**The effective hole mass, effective electron mass and minimum optical phonon frequency of crystals of space group P3m1 that contain phosphorus**

The 12 crystals of space group P3m1 that contain phosphorus in the table below are compared by their effective hole mass, effective electron mass and minimum optical phonon frequency. Every entry is a calculated value, obtained with PBE as implemented in GPAW.

```
crystal    hole mass (mₑ)  electron mass (mₑ)  min. optical phonon at Γ (cm⁻¹)
Mg2ZnAsP              0.2               0.211                           111.02
InAgPCl               0.2               0.106                            24.96
AlIn2As2P             0.1               0.035                            45.71
AlBP2                 0.4               0.293                           129.28
YGaP2                 1.7               0.104                            46.83
Ga2BP3                0.2               0.247                            73.63
AlB2AsP2              0.3               0.383                           102.46
GaBP2                 0.3               0.319                           116.29
AlBPN                 0.4               0.275                           184.06
Na3Li3P2              0.5               0.165                            64.97
B2PN                  0.3               0.420                           274.47
Li3LaAsP              0.5               0.301                           104.76
```

The spread in minimum optical phonon frequency is bounded by InAgPCl, at 24.96 cm⁻¹, and B2PN, at 274.47 cm⁻¹. Broadly speaking, minimum optical phonon frequency and effective electron mass increase together in this table. The trend fails for AlBPN against AlB2AsP2: AlBPN leads in minimum optical phonon frequency (184.06 cm⁻¹ against 102.46 cm⁻¹), but its effective electron mass is smaller (0.275 mₑ against 0.383 mₑ). For the 6 members of the table that contain boron, the mean minimum optical phonon frequency comes to 146.70 cm⁻¹. The other crystals reach a mean of 66.38 cm⁻¹.

Calculations of this kind cannot show whether all of these crystals can actually be made, and some of them exist only on paper.